The 10 point defects in crystals that contain titanium in the table below were treated with HSE03 in the unnamed code, and their calculated maximum atomic spin moment and gap between filled and empty levels are listed. Prior to these calculations, all structures were relaxed with PBEsol.

\begin{tabular}{lrrrr}
\hline
crystal & crystal structure & defect & max. spin moment of an atom (μB) & gap between filled and empty levels (eV) \\
\hline
TiSiO4 & P2\_1 & 4.17\% N & 0.5 & 2.1 \\
SrTiO3 & Amm2 & V-doped, cell of 30 atoms & 0.8 & 1.7 \\
TiO2 & Imma & 12.5\% N, +3\% biaxial strain in the (100) plane & 0.6 & 1.5 \\
HfTi3O8 & C222 & Ti vacancy (site 2 of 2), cell of 35 atoms & 0.8 & 1.4 \\
ZrHfTi2O8 & Pm & La-doped, cell of 48 atoms & 0.7 & 1.3 \\
MgHfTiO5 & Amm2 & Ta-doped, cell of 48 atoms & 0.5 & 0.5 \\
Ba2ZrTiO6 & P4mm & As-doped, cell of 40 atoms & 0.3 & 0.0 \\
BaSrTi2O6 & Cm & K-doped, cell of 40 atoms & 0.1 & 0.0 \\
TiSiC2 & R3m & In-doped, cell of 28 atoms & 0.1 & 0.0 \\
Sr2TiGeO6 & Fm-3m & P-doped, cell of 40 atoms & 0.3 & 0.0 \\
\hline
\end{tabular}

Broadly speaking, the maximum atomic spin moment follows the gap between filled and empty levels: where one is larger, the other is usually larger. The comparison of TiSiO4 with 4.17% N with the Ti vacancy in HfTi3O8 runs counter to this trend. Although TiSiO4 with 4.17% N has the larger gap between filled and empty levels of the two (2.1 eV against 1.4 eV), its maximum atomic spin moment is smaller (0.5 μB against 0.8 μB).